## Table of density, formation energy and mean nearest-neighbour distance for crystals of space group I4/mmm that contain cobalt

For 7 crystals of space group I4/mmm that contain cobalt, I calculated the density, formation energy and mean nearest-neighbour distance with PET-OMat-S in UPET 0.3.1. The results are in the table below.

```
crystal        density (g/cm³)  formation energy (eV/atom)  mean nearest-neighbour distance (Å)
Al6Co                     3.48                      −0.159                               2.6606
ScCo2Si2                  5.32                      −0.787                               2.3771
YCo2Ge2                   7.36                      −0.614                               2.4845
LaCo2Ge2                  7.72                      −0.589                               2.5277
VCo3                      8.54                      −0.119                               2.4960
Co2NiCu11Pt2             10.78                       0.017                               2.5376
MnCoNi4Pt2Mo8            11.42                      −0.067                               2.6298
```

The formation energy ranges from −0.787 eV/atom for ScCo2Si2 to 0.017 eV/atom for Co2NiCu11Pt2. The density and the formation energy tend to rise together: crystals with a higher density mostly show a higher formation energy. This does not hold for YCo2Ge2 and Al6Co. The density of YCo2Ge2 is higher, at 7.36 g/cm³ against 3.48 g/cm³, but its formation energy is lower, at −0.614 eV/atom against −0.159 eV/atom.